Below you'll find the effective hole mass and Poisson's ratio of 12 crystals that contain aluminium. Everything was calculated in GPAW at the r2SCAN level. Just to be clear, the mean atomic mass comes from the formula, not from the calculations. One caveat: whether all of these crystals can be made is not something this kind of calculation shows, and some exist only on paper.

| crystal | structure | hole mass (mₑ) | mean atomic mass (u) | Poisson's ratio |
|---|---|---|---|---|
| Al3As2P | I-4m2 | 0.30 | 43.6 | 0.260 |
| AlInP2 | P3m1 | 0.33 | 50.9 | 0.278 |
| Al4SbAsP2 | P-42m | 0.28 | 45.8 | 0.258 |
| Al3AsP2 | Imm2 | 0.37 | 36.3 | 0.259 |
| Zn2AlAgS4 | I-42m | 0.72 | 49.2 | 0.333 |
| AlInP2 | P-4m2 | 0.28 | 50.9 | 0.278 |
| Al4Bi2SbAs | P-42m | 0.13 | 90.3 | 0.255 |
| AlSb | zinc blende | 0.20 | 74.4 | 0.256 |
| Mg2AlCuTe4 | I-42m | 0.57 | 81.2 | 0.323 |
| InAlSb2 | P3m1 | 0.15 | 96.3 | 0.270 |
| AlP | zinc blende | 0.36 | 29.0 | 0.265 |
| Al2AgAsSe2 | I-4m2 | 0.40 | 65.8 | 0.341 |

The highest Poisson's ratio in the table belongs to Al2AgAsSe2, at 0.341, and the lowest to Al4Bi2SbAs, at 0.255. In most cases, a crystal with a higher Poisson's ratio also has a larger effective hole mass.

AlInP2 (P-4m2) and Al3AsP2 don't follow the trend. The Poisson's ratio of AlInP2 (P-4m2) is 0.278, that of Al3AsP2 0.259, yet AlInP2 (P-4m2) has the smaller effective hole mass: 0.28 mₑ against 0.37 mₑ. If you split off the 4 crystals that contain antimony, their average Poisson's ratio is 0.260, compared with 0.292 for the others.